Screening crystals that contain oxygen by band gap and formation energy

For each of 8 crystals that contain oxygen, we calculated the band gap and formation energy with PBEsol, using Quantum ESPRESSO 7.5.

```
crystal      structure  band gap (eV)  formation energy (eV/atom)
InAuO           P4/mmm           0.00                        0.02
Ca2HfVO6        P4/mmm           0.00                       -3.01
Ga2CO             P3m1           0.00                       -0.48
HfTiO4          Pmc2_1           2.77                       -3.25
Na3LiNb4O12         R3           2.93                       -2.58
SrGeTeO6          P312           3.12                       -1.85
KLaZr2O6          Amm2           3.21                       -3.29
Y2O3              R-3c           4.43                       -3.63
```

There is a general trend for the formation energy to fall as the band gap rises, although it does not hold for every crystal. Compare SrGeTeO6 and Ca2HfVO6. The band gap of SrGeTeO6 (3.12 eV) is larger than that of Ca2HfVO6 (0.00 eV), but the formation energy of SrGeTeO6 (-1.85 eV/atom) is higher than that of Ca2HfVO6 (-3.01 eV/atom).